For 6 films that contain selenium, the ionisation energy and mean nearest-neighbour distance were calculated with PBEsol+D3 using SIESTA 5.4.2, and the results are collected in the table.

| crystal | crystal structure | film | ionisation energy (eV) | mean nearest-neighbour distance (Å) |
|---|---|---|---|---|
| GaCuSe2(110) | I-42d | 4.0 Å | 5.5 | 2.37 |
| MgZnSe2(11-20) | R3m | 6.1 Å | 5.7 | 2.45 |
| Zn2TeSe(10-10) | – | 7 Å, Se at the surface | 5.8 | 2.46 |
| Zn3Te2Se(11-20) | P3m1 | 8.5 Å | 5.4 | 2.52 |
| Li2Se(111) | antifluorite | 17.2 Å | 4.4 | 2.54 |
| Hg5TeSe4(100) | I-4m2 | 8.8 Å | 5.3 | 2.63 |

The largest mean nearest-neighbour distance in the table was found for Hg5TeSe4(100) (2.63 Å), the smallest mean nearest-neighbour distance for GaCuSe2(110) (2.37 Å). The ionisation energy and the mean nearest-neighbour distance mostly ran in opposite directions: crystals with a higher ionisation energy generally showed a smaller mean nearest-neighbour distance. Against this tendency, Zn2TeSe(10-10) had a higher ionisation energy than GaCuSe2(110) (5.8 eV against 5.5 eV) but a mean nearest-neighbour distance that was larger (2.46 Å against 2.37 Å).